**Formation energy, volume per atom and density for a set of crystals that contain zinc**

The formation energy, volume per atom and density listed here for 9 crystals that contain zinc are calculated values (PET-MAD-S 1.6, UPET 0.3.1). Mean atomic masses come from the chemical formulas, not from the calculations.

| crystal | structure | mean atomic mass (u) | formation energy (eV/atom) | volume per atom (Å³) | density (g/cm³) |
|---|---|---|---|---|---|
| Zn3Hg2PbSe6 | Cm | 107 | -0.567 | 26.77 | 6.607 |
| ZnSn4Te4Se | I4mm | 113 | -0.271 | 29.97 | 6.260 |
| Zn2Sn2Te3Se | Cm | 104 | -0.322 | 27.83 | 6.191 |
| KZnBi | P4/nmm | 104 | -0.378 | 30.65 | 5.661 |
| Zn2GaIn3Te8 | C2 | 112 | -0.512 | 33.20 | 5.593 |
| ZnSn3Se2S2 | I4/mmm | 80 | -0.402 | 24.01 | 5.563 |
| Zn2Cd3TeSe4 | Cm | 91 | -0.748 | 27.40 | 5.524 |
| MgZn3HgSe5 | R3m | 82 | -0.844 | 24.76 | 5.471 |
| Zn5TeS4 | I-4m2 | 58 | -0.901 | 21.22 | 4.560 |

Of all entries, ZnSn4Te4Se reaches the highest formation energy, -0.271 eV/atom, while Zn5TeS4 has the lowest formation energy, -0.901 eV/atom. Crystals with a higher density tend to have a higher formation energy. Not every pair fits. Although the density of Zn3Hg2PbSe6 is higher than that of KZnBi (6.607 g/cm³, 5.661 g/cm³), its formation energy, -0.567 eV/atom, is lower than the -0.378 eV/atom of KZnBi. The 3 crystals that contain tin have a mean formation energy of -0.332 eV/atom, the others one of -0.658 eV/atom. With almost equal densities, 5.563 g/cm³ for ZnSn3Se2S2 and 5.524 g/cm³ for Zn2Cd3TeSe4, the two crystals still differ clearly in formation energy: -0.402 eV/atom against -0.748 eV/atom.